In-plane Young's modulus and mean nearest-neighbour distance of single layers that contain sulfur

What we had here were 7 single layers that contain sulfur, and for each of them we calculated the in-plane Young's modulus and mean nearest-neighbour distance with PET-OMat-S, using UPET 0.3.1.

\begin{tabular}{lrr}
\hline
crystal & in-plane Young's modulus (N/m) & mean nearest-neighbour distance (Å) \\
\hline
WMoSeS3 & 113.68 & 2.43 \\
SiSnCS & 67.46 & 2.02 \\
WMoS4 & 119.09 & 2.41 \\
TiSn3SeS7 & 57.41 & 2.52 \\
SnS2 & 64.31 & 2.60 \\
NbWS4 & 97.20 & 2.44 \\
MnPS3 & 55.69 & 2.16 \\
\hline
\end{tabular}

We looked for a link between in-plane Young's modulus and mean nearest-neighbour distance and, for these crystals, did not find a clear one. For mean nearest-neighbour distance, the range ran from 2.02 Å for SiSnCS up to 2.60 Å for SnS2.